Young's modulus, elastic constant C13, elastic constant C12 and formation energy of crystals of space group P3m1

We calculated the Young's modulus, elastic constant C13, elastic constant C12 and formation energy of 8 crystals of space group P3m1 with PET-OMat-S. The calculations were run in UPET. The results are in the table.

```
crystal     Young's modulus (GPa)  C13 (GPa)  C12 (GPa)  formation energy (eV/atom)
AlAuTe2                     26.62         22      49.63                      -0.218
Mg5HgTeSe5                  37.95         29      35.10                      -1.001
CdHgS2                      44.48         35      43.38                      -0.384
ZrTiTa2Co8                 218.76        109     121.99                      -0.263
TiCrWN3                    249.19        226     182.89                      -0.713
TiVMoN3                    304.64        233     182.30                      -1.003
ZrHfCrN3                   337.47        141     133.67                      -1.354
ZrNb3C2N2                  343.95        165     150.71                      -0.910
```

The highest Young's modulus belongs to ZrNb3C2N2, with 343.95 GPa. The lowest Young's modulus belongs to AlAuTe2, with 26.62 GPa. Crystals with a higher Young's modulus mostly have a higher elastic constant C13 as well. This is a trend, not a strict rule. An exception is ZrHfCrN3. Its Young's modulus is higher than that of TiCrWN3, at 337.47 GPa against 249.19 GPa. Its elastic constant C13 is lower, though, at 141 GPa against 226 GPa. The mean Young's modulus is 308.81 GPa for the 4 crystals that contain nitrogen. It is 81.95 GPa for the other crystals.